### Calculated minimum direct gaps for crystals of space group P4/mmm that contain oxygen

Below you will find 7 crystals of space group P4/mmm that contain oxygen. Their minimum direct gaps were calculated with rSCAN, and VASP 6.6.1 was the program used. These calculations start from structures that had already been relaxed with PBEsol. Strictly speaking, the mean atomic mass is not a result of these calculations but a value that follows from the formula.

```
crystal    minimum direct gap (eV)  mean atomic mass (u)
ZrSnPb2O6                     2.91                    72
Sr2ZrHfO6                     4.33                    54
ZrHfGe2O6                     1.75                    51
Ba2ZrTiO6                     2.37                    51
K2TaNbO6                      2.38                    45
Sr2ZrTiO6                     2.51                    41
Ca2ZrTiO6                     2.97                    32
```

Looking down the column, Sr2ZrHfO6 has the largest minimum direct gap in the table (4.33 eV), while ZrHfGe2O6 has the smallest (1.75 eV). Within this table, knowing the mean atomic mass of a crystal does not help to predict its minimum direct gap in any clear way. Here is a series in which only one element moves down its group: Ca2ZrTiO6 2.97 eV, Sr2ZrTiO6 2.51 eV, Ba2ZrTiO6 2.37 eV. The minimum direct gap drops with each step.